## Crystals that contain carbon and their band gap, mean nearest-neighbour distance and density

The following table holds calculated band gap, mean nearest-neighbour distance and density for 12 crystals that contain carbon. GPAW was used with PBEsol+D3(BJ) for all of them.

| crystal | structure | band gap (eV) | mean nearest-neighbour distance (Å) | density (g/cm³) |
|---|---|---|---|---|
| SrMg2CO | P3m1 | 0.0 | 2.295 | 3.658 |
| Ga4C | Pm-3m | 0.0 | 2.311 | 6.212 |
| GeC | rock salt | 0.0 | 2.153 | 7.038 |
| LiInC | half-Heusler | 0.3 | 2.294 | 5.974 |
| Si3Sn2C | P321 | 0.6 | 2.057 | 4.759 |
| LiAlC | half-Heusler | 0.7 | 2.106 | 2.652 |
| LiGaC | half-Heusler | 0.9 | 2.138 | 4.892 |
| GeSnC2 | P-4m2 | 1.2 | 2.037 | 6.568 |
| GeC | zinc blende | 1.5 | 1.973 | 5.942 |
| GeC | P3m1 | 2.0 | 1.971 | 5.947 |
| SiC | wurtzite | 2.1 | 1.877 | 3.251 |
| CO2 | Fd-3m | 4.0 | 1.366 | 2.330 |

Compare the mean nearest-neighbour distance with the band gap. Where the mean nearest-neighbour distance is larger, the band gap tends to be smaller. The tendency does not hold for LiGaC and Si3Sn2C. The mean nearest-neighbour distance of LiGaC is 2.138 Å, that of Si3Sn2C is 2.057 Å. The band gap of LiGaC is 0.9 eV, that of Si3Sn2C is 0.6 eV, so it is larger for LiGaC. Look at LiAlC 0.7 eV, LiGaC 0.9 eV, LiInC 0.3 eV. Going down the group, the band gap neither rises nor falls throughout.